The table lists the calculated volume per atom and density of 8 crystals of space group Pm, obtained with PBEsol in the unnamed code. Unlike the other quantities, the mean atomic mass is taken from the formula rather than calculated.

\begin{tabular}{lrrr}
\hline
crystal & volume per atom (Å³) & mean atomic mass (u) & density (g/cm³) \\
\hline
Zr4S5O3 & 18.3 & 47.77 & 4.346 \\
Ga2In2AsN3 & 15.7 & 60.75 & 6.407 \\
PdIr3Si4 & 14.2 & 99.43 & 11.614 \\
NaScBi2Sb2 & 26.7 & 121.57 & 7.567 \\
AlGaBN3 & 9.1 & 24.92 & 4.559 \\
ZrMoO5 & 13.5 & 38.17 & 4.683 \\
AlIn2AsN2 & 16.9 & 59.93 & 5.880 \\
Al3InSb3As & 28.8 & 79.50 & 4.587 \\
\hline
\end{tabular}

PdIr3Si4 has the highest density in the table, at 11.614 g/cm³, and Zr4S5O3 the lowest, at 4.346 g/cm³. Mean atomic mass and density tend to rise together, a higher mean atomic mass mostly going with a higher density.

Although the mean atomic mass of Al3InSb3As is higher than that of AlIn2AsN2 (79.50 u against 59.93 u), its density is lower (4.587 g/cm³ against 5.880 g/cm³). That Al3InSb3As is less dense than AlIn2AsN2 while having heavier atoms follows from its volume per atom, 28.8 Å³ against 16.9 Å³.